Calculated distance to the site's neighbours and change in volume per atom across point defects in crystals that contain copper

The table below lists the distance to the site's neighbours and change in volume per atom of 12 point defects in crystals that contain copper, all calculated with HSE06 in the unnamed plane-wave code.

| crystal | crystal structure | defect | mean distance to neighbours (Å) | change in volume (%) |
|---|---|---|---|---|
| SrCuO2 | P4/mmm | 12.5% Al | 1.8342 | 0.33 |
| InCuO2 | R-3m | 3.12% S | 2.0120 | 1.74 |
| CaCuAs | P6_3/mmc | Ge-doped, cell of 24 atoms | 2.4020 | 0.68 |
| Cu2ZnSnS4 | I-42m | Hf-doped, cell of 32 atoms | 2.4073 | 0.09 |
| BaCu6As2 | P4/mmm | 12.5% Ge | 2.4513 | 0.12 |
| BeCu2GeSe4 | I-42m | Sb-doped, cell of 32 atoms | 2.5241 | 1.38 |
| SrCuAs | P6_3/mmc | 12.5% Sn | 2.5766 | 2.71 |
| ZnCu2SiSe4 | Pmn2_1 | 25% Cd | 2.6451 | 1.46 |
| Cu3AsSe4 | I-42m | 16.7% Cd | 2.6626 | 5.42 |
| CuPd | CsCl type | Cd-doped, cell of 32 atoms | 2.6795 | 1.61 |
| Cu3Pd | Cu3Au type | 8.33% Au | 2.6899 | 2.93 |
| Cu3SbSe4 | I-42m | 16.7% Pb | 2.8999 | 9.82 |

A larger distance to the site's neighbours mostly comes with a larger change in volume per atom in this table, though not in every case. Counterexample: BaCu6As2 with 12.5% Ge, distance to the site's neighbours 2.4513 Å, change in volume per atom 0.12 %, against InCuO2 with 3.12% S, distance to the site's neighbours 2.0120 Å, change in volume per atom 1.74 %. The distance to the site's neighbours is larger for BaCu6As2 with 12.5% Ge, the change in volume per atom smaller.